On the substitution energy, change in volume per atom, distance to the site's neighbours and density of states near the Fermi level of gold-doped crystals

This table collects calculated values of substitution energy, change in volume per atom, distance to the site's neighbours and density of states near the Fermi level for 9 gold-doped crystals. The calculations used PBEsol as implemented in Quantum ESPRESSO.

| crystal | crystal structure | defect | substitution energy (eV) | change in volume (%) | mean distance to neighbours (Å) | DOS within 0.4 eV of the Fermi level (states/eV per atom) |
|---|---|---|---|---|---|---|
| MgNi | CsCl type | Au-doped, cell of 32 atoms | -0.83 | 1.8 | 2.6824 | 0.492 |
| Ta3Ru | P4/mmm | Au-doped, cell of 32 atoms | 1.47 | 0.8 | 2.7923 | 0.622 |
| Cd | hcp | Au-doped, cell of 36 atoms | -0.38 | -1.1 | 3.0415 | 0.254 |
| Nb3Pt | Pm-3n | Au-doped, cell of 32 atoms | 1.18 | 0.4 | 2.8896 | 1.055 |
| Al3Cu2 | P-3m1 | Au-doped, cell of 30 atoms | -0.28 | 1.5 | 2.6875 | 0.266 |
| PtRhW6 | P4/mmm | Au-doped, cell of 32 atoms | 1.17 | 0.3 | 2.8074 | 0.826 |
| SrCu2As2 | I4/mmm | Au-doped, cell of 25 atoms | 0.20 | 1.4 | 2.6092 | 0.351 |
| CoSi2 | fluorite | Au-doped, cell of 24 atoms | 1.92 | 4.1 | 2.5010 | 0.277 |
| Al4CoNi3 | P4/mmm | Au-doped, cell of 32 atoms | 0.96 | 2.6 | 2.5857 | 0.467 |

Among these crystals, Au-doped CoSi2 reaches the largest change in volume per atom. The crystal with the smallest change in volume per atom is Au-doped Cd. The change in volume per atom and the distance to the site's neighbours broadly run in opposite directions. The tendency does not hold for Au-doped MgNi and Au-doped SrCu2As2. Although the change in volume per atom is larger for Au-doped MgNi, at 1.8 % compared with 1.4 %, its distance to the site's neighbours of 2.6824 Å is larger than the 2.6092 Å of Au-doped SrCu2As2. The defect energies are for neutral defects. They assume that atoms are exchanged with the pure elements.